Minimum direct gaps of crystals that contain rubidium

Here we give the minimum direct gaps of 13 crystals that contain rubidium. The values come from PBEsol calculations in VASP. Before these calculations, all structures had been relaxed with PBE. Unlike the other columns, the mean atomic mass follows directly from the formula.

```json
[
  {"crystal": "Rb2SnF6 (P-3m1)", "mean atomic mass (u)": 44.8, "minimum direct gap (eV)": 5.215},
  {"crystal": "Rb3NaMg4F12 (Im-3m)", "mean atomic mass (u)": 30.2, "minimum direct gap (eV)": 6.497},
  {"crystal": "RbNaICl (P4mm)", "mean atomic mass (u)": 67.7, "minimum direct gap (eV)": 3.728},
  {"crystal": "RbAu3S2 (C2/m)", "mean atomic mass (u)": 123.4, "minimum direct gap (eV)": 1.341},
  {"crystal": "RbCa2Nb3O10 (P4/mmm)", "mean atomic mass (u)": 37.8, "minimum direct gap (eV)": 2.029},
  {"crystal": "Rb2PtF6 (P-3m1)", "mean atomic mass (u)": 53.3, "minimum direct gap (eV)": 2.508},
  {"crystal": "Cs2RbSn3I9 (P-3m1)", "mean atomic mass (u)": 123.3, "minimum direct gap (eV)": 0.406},
  {"crystal": "Rb2SnO2 (P2_12_12_1)", "mean atomic mass (u)": 64.3, "minimum direct gap (eV)": 2.172},
  {"crystal": "Rb4PdPtF12 (R-3m)", "mean atomic mass (u)": 48.4, "minimum direct gap (eV)": 1.498},
  {"crystal": "Rb2WO4 (spinel)", "mean atomic mass (u)": 59.8, "minimum direct gap (eV)": 4.440},
  {"crystal": "RbCuTe (P4/nmm)", "mean atomic mass (u)": 92.2, "minimum direct gap (eV)": 0.525},
  {"crystal": "Rb2TeCl6 (Fm-3m)", "mean atomic mass (u)": 56.8, "minimum direct gap (eV)": 2.779},
  {"crystal": "Rb5CuSe3 (P-62m)", "mean atomic mass (u)": 80.9, "minimum direct gap (eV)": 0.431}
]
```

Crystals with a higher mean atomic mass mostly have a smaller minimum direct gap. There are exceptions. Rb4PdPtF12 and RbNaICl are a counterexample. With 67.7 u against 48.4 u, RbNaICl has the higher mean atomic mass. But its minimum direct gap is larger: 3.728 eV, against 1.498 eV for Rb4PdPtF12. The minimum direct gap ranges from 0.406 eV for Cs2RbSn3I9 to 6.497 eV for Rb3NaMg4F12.